**Gap between filled and empty levels, change in volume per atom and maximum atomic spin moment of phosphorus-doped crystals**

This entry covers 12 phosphorus-doped crystals. Their gap between filled and empty levels, change in volume per atom and maximum atomic spin moment come from PBE calculations run in VASP.

| crystal | crystal structure | defect | gap between filled and empty levels (eV) | change in volume (%) | max. spin moment of an atom (μB) |
|---|---|---|---|---|---|
| MgZn5O6 | P3m1 | P-doped, cell of 36 atoms | 0.0 | 3.2 | 0.254 |
| Li4SeS | R-3m | P-doped, cell of 24 atoms | 0.0 | 1.3 | 0.280 |
| Co3Sn2S2 | R-3m | P-doped, cell of 28 atoms | 0.0 | -0.4 | 0.295 |
| NaLi3C4 | Pmm2 | P-doped, cell of 32 atoms | 0.0 | 4.9 | 0.240 |
| Zn5CdO6 | P3m1 | P-doped, cell of 36 atoms | 0.0 | 3.2 | 0.252 |
| SnS2 | Fd-3m | P-doped, cell of 24 atoms | 0.2 | 1.2 | 0.285 |
| TaNO | P2_1/c | P-doped, cell of 24 atoms | 0.3 | 2.8 | 0.252 |
| HfSn3O8 | Pmmm | P-doped, cell of 24 atoms | 0.3 | 5.5 | 0.320 |
| MgGe2O5 | Pc | P-doped, cell of 32 atoms | 0.5 | 1.7 | 0.337 |
| S | P3_221 | P-doped, cell of 27 atoms | 0.8 | 2.6 | 0.306 |
| ZrHfTi2O8 | Pm | P-doped, cell of 24 atoms | 1.0 | -5.3 | 0.349 |
| NiN2O6 | Pa-3 | P-doped, cell of 36 atoms | 1.5 | 3.6 | 1.593 |

In general, where the maximum atomic spin moment is larger, the gap between filled and empty levels is larger too, with some exceptions. It does not hold for P-doped Co3Sn2S2 and P-doped TaNO. Here the crystal with the larger maximum atomic spin moment, P-doped Co3Sn2S2 (0.295 μB against 0.252 μB), is also the one whose gap between filled and empty levels is smaller (0.0 eV against 0.3 eV).